Here 11 films with (11-20) faces are set side by side by their band gap, electron affinity and ionisation energy. Every value was computed with r2SCAN+D4 using VASP 6.6.1. The structures themselves were not optimized in this step but had already been relaxed with PBEsol.

| crystal | crystal structure | film | band gap (eV) | electron affinity (eV) | ionisation energy (eV) |
|---|---|---|---|---|---|
| CaLi4MgSi2(11-20) | R3m | 11.2 Å | 0.4 | 3.31 | 3.683 |
| CaIn2P2(11-20) | P6_3/mmc | 8.0 Å | 0.5 | 3.54 | 4.050 |
| B10Sb2P3N5(11-20) | – | 7 Å, Sb at the surface | 0.7 | 3.92 | 4.620 |
| NaBiSeS(11-20) | R3m | 6.1 Å | 0.9 | 3.89 | 4.768 |
| GaIn2SbAs2(11-20) | P3m1 | 6.5 Å | 0.5 | 4.53 | 5.011 |
| InAlSb2(11-20) | P3m1 | 8.9 Å | 1.2 | 3.86 | 5.110 |
| B2PN(11-20) | – | 7 Å, P at the surface | 0.4 | 4.71 | 5.148 |
| LiAlO2(11-20) | R-3m | 4.2 Å | 3.1 | 2.37 | 5.472 |
| GaInN2(11-20) | P3m1 | 10.1 Å | 1.0 | 4.49 | 5.538 |
| LiGaO2(11-20) | R-3m | 8.7 Å | 3.2 | 3.06 | 6.238 |
| BeO(11-20) | wurtzite | 10.8 Å | 6.9 | 0.86 | 7.711 |

Taken as a group, the 3 crystals that contain oxygen reach an average band gap of 4.4 eV, whereas the rest average 0.7 eV. There is a general trend linking the two properties. Crystals whose band gap is larger mostly have an ionisation energy that is higher too. The trend does not always hold. B10Sb2P3N5(11-20) has a larger band gap than B2PN(11-20) (0.7 eV against 0.4 eV), yet its ionisation energy is lower: 4.620 eV compared with 5.148 eV.